The table below lists the substitution energy, distance to the site's neighbours and maximum gap near the Fermi level of 15 gallium-doped crystals that contain sulfur, all calculated with r2SCAN in the unnamed plane-wave code.

```
crystal      crystal structure                             defect  substitution energy (eV)  mean distance to neighbours (Å)  max. gap near the Fermi level (eV)
ZnCu2GeS4                I-42m         Ga-doped, cell of 40 atoms                     -0.95                             2.29                                 0.9
CuSbS2                    Pnma         Ga-doped, cell of 32 atoms                     -0.63                             2.21                                 0.9
Ag2GeS3                 Cmc2_1         Ga-doped, cell of 36 atoms                     -0.50                             2.29                                 0.9
InS                          –  Ga-doped, sheet, cell of 36 atoms                     -0.03                             2.42                                 2.1
MgCu2SiS4               Pmn2_1         Ga-doped, cell of 32 atoms                      0.33                             2.27                                 2.2
Rb4Ni3Pd3S8                 C2         Ga-doped, cell of 36 atoms                      0.85                             2.34                                 0.4
HfSn3SeS7                  R3m         Ga-doped, cell of 48 atoms                      0.87                             2.52                                 0.9
CdS                   wurtzite         Ga-doped, cell of 36 atoms                      1.11                             2.38                                 1.5
Cu2ZnSnS4                  I-4         Ga-doped, cell of 40 atoms                      1.24                             2.31                                 0.5
ZnCdSeS                    R3m         Ga-doped, cell of 32 atoms                      1.32                             2.47                                 0.7
Zn2CdHgS4                 P3m1         Ga-doped, cell of 32 atoms                      1.39                             2.39                                 0.8
MgZn5Te3S3                  Pm         Ga-doped, cell of 24 atoms                      1.49                             2.60                                 1.1
Mg2Zn4Te3S3                 Cm         Ga-doped, cell of 36 atoms                      1.54                             2.53                                 1.3
Zn7TeSe2S4                 R3m         Ga-doped, cell of 42 atoms                      1.77                             2.56                                 0.5
MnS                      I-4m2         Ga-doped, cell of 32 atoms                      1.82                             2.38                                 1.7
```

The highest substitution energy belongs to Ga-doped MnS (1.82 eV) and the lowest to Ga-doped ZnCu2GeS4 (-0.95 eV). Crystals with a larger distance to the site's neighbours mostly have a higher substitution energy as well.

Compare Ga-doped InS with Ga-doped Cu2ZnSnS4. The distance to the site's neighbours is larger for Ga-doped InS, 2.42 Å against 2.31 Å, and still the substitution energy of Ga-doped InS is lower: -0.03 eV against 1.24 eV. The mean substitution energy reaches 0.00 eV in the 4 crystals that contain copper and 1.06 eV in the remaining crystals.

These are neutral defects, with energies given for atoms exchanged with the pure elements.